Computed electron affinity and ionisation energy for single layers

The table below lists the electron affinity and ionisation energy of 10 single layers, calculated at the r2SCAN level with GPAW. Prior to these calculations, all structures were relaxed with PBE+D3(BJ).

| crystal | electron affinity (eV) | ionisation energy (eV) |
|---|---|---|
| HfO2 | 2.9 | 8.289 |
| ZnCdCl4 | 3.5 | 8.230 |
| AlGaCl6 | 3.9 | 8.313 |
| InSe | 4.2 | 6.297 |
| HfSe2 | 5.0 | 5.818 |
| HfS2 | 5.1 | 6.663 |
| HfSeS | 5.1 | 6.045 |
| TiIN | 5.4 | 5.481 |
| GeSe2 | 5.7 | 5.804 |
| TiS2 | 5.8 | 5.925 |

The electron affinity is largest for TiS2 (5.8 eV) and smallest for HfO2 (2.9 eV). Across the table, the electron affinity generally runs opposite to the ionisation energy: where the ionisation energy is higher, the electron affinity is usually smaller.

This trend does not hold for every pair, however. Of TiS2 and TiIN, TiS2 has the higher ionisation energy (5.925 eV against 5.481 eV), yet its electron affinity (5.8 eV) is larger than that of TiIN (5.4 eV). For the 3 crystals that contain sulfur, the mean electron affinity amounts to 5.3 eV, whereas the other crystals have a mean of 4.4 eV.